# The volume per atom, band gap, formation energy and density of crystals that contain gallium

We report the calculated volume per atom, band gap, formation energy and density of 11 crystals that contain gallium. All values come from PBEsol runs in Quantum ESPRESSO 7.5.

| crystal | structure | volume per atom (Å³) | band gap (eV) | formation energy (eV/atom) | density (g/cm³) |
|---|---|---|---|---|---|
| TaGaPt2 | Heusler | 15.75 | 0.0 | -0.4524 | 16.895 |
| Ga3In3As2N4 | P3m1 | 16.81 | 0.0 | 0.0072 | 6.254 |
| Al3GaS6 | R-3 | 17.91 | 1.2 | -0.9609 | 3.180 |
| GaInB2As4 | P4/mmm | 17.04 | 0.0 | 0.7420 | 6.163 |
| AlGa2Sb3 | P3m1 | 28.67 | 0.3 | -0.1199 | 5.133 |
| ScGaN2 | Pna2_1 | 12.63 | 3.2 | -1.1694 | 4.689 |
| GaAlP2 | Pmn2_1 | 20.25 | 1.4 | -0.4846 | 3.252 |
| GaInSb2N4 | P3m1 | 16.54 | 0.0 | 0.2805 | 6.074 |
| CaLiGaP2 | I-4m2 | 17.96 | 0.4 | -0.7293 | 3.304 |
| KGaIn2 | F-43m | 25.47 | 0.0 | 0.0231 | 5.516 |
| Al3Ga2BN6 | P31m | 9.86 | 3.4 | -1.0922 | 4.425 |

In most cases, the formation energy is lower where the band gap is larger. AlGa2Sb3 departs from this trend: its band gap of 0.3 eV exceeds the 0.0 eV of TaGaPt2, yet its formation energy of -0.1199 eV/atom is higher than the -0.4524 eV/atom of TaGaPt2. With 0.7420 eV/atom, GaInB2As4 shows the highest formation energy. ScGaN2 shows the lowest, with -1.1694 eV/atom. Compared with measurement, PBEsol generally yields band gaps that are too small.